The table below lists the work function, mean nearest-neighbour distance, density of states near the Fermi level and surface energy of 8 films with (11-20) faces, as I calculated them with r2SCAN in the unnamed plane-wave code.

```
crystal            crystal structure    film  work function (eV)  mean nearest-neighbour distance (Å)  DOS within 0.2 eV of the Fermi level (states/eV per atom)  surface energy (J/m²)
VMoN2(11-20)                   P-6m2   8.4 Å                4.39                               2.0320                                                      0.415                    2.7
HfTiNbN3(11-20)                 P3m1   7.7 Å                3.22                               2.0510                                                      0.453                    2.6
ZrTiC2(11-20)                   R-3m   6.4 Å                3.33                               2.0571                                                      0.169                    3.3
Hf2Ti2C3N(11-20)                R-3m   7.9 Å                3.62                               2.1244                                                      0.277                    3.4
ZnBe6Ni(11-20)                  R-3m   7.3 Å                5.01                               2.1935                                                      0.255                    1.8
Al6NiCuPt2(11-20)               P3m1   8.3 Å                4.83                               2.4568                                                      0.326                    1.5
TaGe2(11-20)                  P6_222   6.6 Å                4.23                               2.6188                                                      0.451                    1.6
PdTe(11-20)                NiAs type  10.4 Å                4.72                               2.7027                                                      0.561                    0.5
```

In most pairs of crystals, the one with the larger mean nearest-neighbour distance has the lower surface energy. One deviation concerns Hf2Ti2C3N(11-20) and VMoN2(11-20): with 2.1244 Å against 2.0320 Å, Hf2Ti2C3N(11-20) has the larger mean nearest-neighbour distance, yet its surface energy, 3.4 J/m², is higher than the 2.7 J/m² of VMoN2(11-20). Of the crystals listed, PdTe(11-20) has the largest mean nearest-neighbour distance (2.7027 Å) and VMoN2(11-20) the smallest mean nearest-neighbour distance (2.0320 Å).